Calculations with PBEsol+D3(BJ) in SIESTA 5.4.2 give the change in volume per atom and distance to the site's neighbours of the 8 point defects in crystals that contain selenium listed below.

| crystal | crystal structure | defect | change in volume (%) | mean distance to neighbours (Å) |
|---|---|---|---|---|
| BiSe | P-3m1 | 16.7% S | -1.56 | 2.96 |
| GaInSe2 | Pmn2_1 | 25% Pb | 0.96 | 2.89 |
| GaInTeSe | R3m | 14.3% I, −1.5% biaxial strain in the (0001) plane | 0.22 | 2.82 |
| Mg2Cd2SeS3 | Pmm2 | 25% Bi | 3.65 | 2.81 |
| Mg4Te3Se | P-4m2 | Cl-doped, cell of 32 atoms | 0.53 | 2.63 |
| Hg2TeSe | R3m | Ga-doped, cell of 28 atoms | -0.82 | 2.60 |
| Zn5HgTe4Se2 | P3m1 | 8.33% Sb | -0.81 | 2.57 |
| Zn8SeS7 | P3m1 | 4.17% Li | -0.14 | 2.33 |

Of all entries, BiSe with 16.7% S shows the largest distance to the site's neighbours and Zn8SeS7 with 4.17% Li the smallest distance to the site's neighbours. The distance to the site's neighbours does not follow the change in volume per atom in any clear way within this set.